## Comparing band gap and density in crystals that contain lead

We calculated the band gap and density of 6 crystals that contain lead with r2SCAN-L, using VASP 6.6.1. The results are shown in the table below. The column with the mean atomic mass is different from the others, because it depends only on the formula and not on any calculation.

```json
[
  {"crystal": "AuPb (NiAs type)", "band gap (eV)": 0.00, "density (g/cm³)": 12.8, "mean atomic mass (u)": 202.1},
  {"crystal": "PbTe (Cmcm)", "band gap (eV)": 0.44, "density (g/cm³)": 7.8, "mean atomic mass (u)": 167.4},
  {"crystal": "PbSe (Cmcm)", "band gap (eV)": 0.19, "density (g/cm³)": 7.9, "mean atomic mass (u)": 143.1},
  {"crystal": "PbS (rock salt)", "band gap (eV)": 0.71, "density (g/cm³)": 7.4, "mean atomic mass (u)": 119.6},
  {"crystal": "Ga2CdPbAs4 (I-42m)", "band gap (eV)": 0.00, "density (g/cm³)": 6.0, "mean atomic mass (u)": 94.8},
  {"crystal": "GePbP2 (I-42d)", "band gap (eV)": 0.20, "density (g/cm³)": 5.9, "mean atomic mass (u)": 85.4}
]
```

There is a tendency in the table: where the mean atomic mass is higher, the density is usually higher as well. It is a tendency, not a strict law, so some crystals may not follow it. We can see an exception when we compare PbTe with PbSe. PbTe has the higher mean atomic mass (167.4 u against 143.1 u), and yet its density of 7.8 g/cm³ is lower than the 7.9 g/cm³ of PbSe. To find the density, we divide the mean atomic mass by the volume per atom. If the mass is given in u and the volume in Å³, we then multiply by 1.6605 to obtain g/cm³. The density spans a range from 5.9 g/cm³ for GePbP2 up to 12.8 g/cm³ for AuPb. These are the lowest and highest values in the table.